Using VASP at the LDA+U level, we have calculated the effective hole mass, effective electron mass and volume per atom of 6 crystals of four elements, and the table below sets them side by side.

```
crystal             hole mass (mₑ)  electron mass (mₑ)  volume per atom (Å³)
ScVPb2O6 (Amm2)              0.488                 1.6                 12.85
Cu2WSe2S2 (Fmm2)             0.610                 0.9                 20.98
ScPb2SbO6 (Amm2)             0.592                 0.5                 13.09
Al2CuAsTe2 (I-4m2)           0.242                 0.2                 24.96
HfCdMoO6 (P312)              1.024                 1.3                 12.27
Al2CuAsSe2 (I-4m2)           0.301                 0.2                 21.37
```

- The volume per atom is largest for Al2CuAsTe2, where it reaches 24.96 Å³, and smallest for HfCdMoO6, where it comes to 12.27 Å³.
- On the whole, crystals with a larger effective electron mass tend to have a smaller volume per atom, although the trend is not without exceptions.
- Looking closely, ScVPb2O6 and HfCdMoO6 do not fit the pattern. The effective electron mass is 1.6 mₑ for ScVPb2O6 and 1.3 mₑ for HfCdMoO6, while the volume per atom is 12.85 Å³ for ScVPb2O6 and 12.27 Å³ for HfCdMoO6, so the volume per atom of ScVPb2O6 is larger.
- If we separate out the 3 crystals that contain oxygen, their mean volume per atom comes to 12.74 Å³, compared with 22.44 Å³ for the others.